All values in the following table come from EAM calculations in LAMMPS and give the surface energy and mean nearest-neighbour distance of 11 films with (010) faces that contain copper.

| crystal | crystal structure | film | surface energy (J/m²) | mean nearest-neighbour distance (Å) |
|---|---|---|---|---|
| NiCu2(010) | Immm | 14.1 Å | 2.45 | 2.505 |
| Co9Cu(010) | Amm2 | 18.8 Å | 2.31 | 2.487 |
| NiCu5(010) | C2/m | 15.1 Å | 2.29 | 2.531 |
| CoCu3Ag(010) | Imm2 | 3.7 Å | 1.61 | 2.536 |
| AlCu3(010) | P2_1/m | 4.0 Å | 1.52 | 2.510 |
| CuAu(010) | C2/m | 9.6 Å | 1.46 | 2.633 |
| Al2Cu(010) | Cmcm | 5.8 Å | 1.33 | 2.635 |
| Al3Cu(010) | C2/m | 6.9 Å | 1.24 | 2.611 |
| Al2CuAg2(010) | Immm | 5.9 Å | 1.13 | 2.768 |
| TiAl4Cu(010) | Amm2 | 7.9 Å | 1.12 | 2.748 |
| Al7Cu(010) | Cmmm | 17.3 Å | 1.06 | 2.650 |

The mean nearest-neighbour distance ranges from 2.487 Å for Co9Cu(010) up to 2.768 Å for Al2CuAg2(010). As a rule of thumb for this table, a higher surface energy goes along with a smaller mean nearest-neighbour distance, though not in every case. The tendency does not hold for Al2CuAg2(010) and Al7Cu(010). Although the surface energy of Al2CuAg2(010) is higher (1.13 J/m² against 1.06 J/m²), its mean nearest-neighbour distance is larger than that of Al7Cu(010) (2.768 Å against 2.650 Å).